Here we collect 6 crystals of space group P4/mmm that contain arsenic together with their volume per atom, bulk modulus and lattice parameter c. Every value was calculated with PBEsol, using CP2K.

| crystal | volume per atom (Å³) | bulk modulus (GPa) | c (Å) |
|---|---|---|---|
| LiAs | 15.9 | 56.7 | 4.0133 |
| BaTaAsO2 | 17.9 | 129.9 | 5.1015 |
| ScAlAs2 | 19.7 | 85.1 | 5.4830 |
| Al2SbAs | 21.4 | 71.3 | 5.5500 |
| SrCa2AsBr3 | 30.9 | 35.0 | 6.0666 |
| Sr2CaAsBr3 | 32.6 | 33.2 | 6.0449 |

The bulk modulus and the volume per atom tend to move in opposite directions: crystals with a higher bulk modulus usually have a smaller volume per atom. One exception: ScAlAs2 has a higher bulk modulus than LiAs (85.1 GPa against 56.7 GPa), while its volume per atom is larger (19.7 Å³ against 15.9 Å³). Of all the crystals in the table, BaTaAsO2 has the highest bulk modulus, 129.9 GPa, and Sr2CaAsBr3 the lowest, 33.2 GPa.

Calculations of this kind do not tell us whether all of these crystals can actually be made. Some of them exist only on paper.